Here are 8 crystals that contain bismuth with their transverse speed of sound and band gap. The values come from PBEsol calculations run in VASP.

```
crystal       structure  transverse speed of sound (km/s)  band gap (eV)
Sr2TaBiO6          C2/m                              2.64          2.288
Sc4BiSb3          Pm-3m                              2.38          0.000
Ca2Bi            I4/mmm                              2.19          0.000
In4BiP3           P-43m                              2.12          0.000
BaLiBi         P6_3/mmc                              1.94          0.430
NaBiSe2            R-3m                              1.90          1.040
LuPtBi     half-Heusler                              1.82          0.000
K4Ag2BiAs          Amm2                              1.50          0.992
```

Comparing the transverse speed of sound with the band gap across the table, there is no clear pattern.